**Crystals of space group P-3m1: volume per atom, formation energy and maximum zone-centre phonon frequency without LO shift**

Below are volume per atom, formation energy and maximum zone-centre phonon frequency without LO shift of 8 crystals of space group P-3m1, calculated with MACE-MPA-0 using MACE. Mean atomic masses come straight from the formulas, not from the calculations.

| crystal | volume per atom (Å³) | formation energy (eV/atom) | mean atomic mass (u) | max. phonon at Γ, no LO shift (cm⁻¹) |
|---|---|---|---|---|
| Ti2MoN3 | 9.79 | -1.25 | 39 | 494 |
| MgCu2SiO4 | 10.88 | -1.52 | 30 | 732 |
| TaNb2CN2 | 11.12 | -0.85 | 68 | 477 |
| Zr3HfW2N6 | 11.62 | -0.94 | 75 | 429 |
| Fe3Ni2Pd4Si3 | 13.00 | -0.25 | 66 | 322 |
| Sr3Zr2HfO9 | 14.58 | -3.41 | 51 | 806 |
| Hf4Cr2BN | 15.84 | -0.27 | 105 | 391 |
| InTl2AuCl6 | 31.96 | -0.92 | 93 | 247 |

On the whole, mean atomic mass follows volume per atom: where the volume per atom is larger, the mean atomic mass tends to be higher. Compare Sr3Zr2HfO9 with TaNb2CN2. Sr3Zr2HfO9 has the larger volume per atom, 14.58 Å³ against 11.12 Å³, and still its mean atomic mass of 51 u is lower than the 68 u of TaNb2CN2. Of all entries, InTl2AuCl6 has the largest volume per atom (31.96 Å³) and Ti2MoN3 the smallest (9.79 Å³).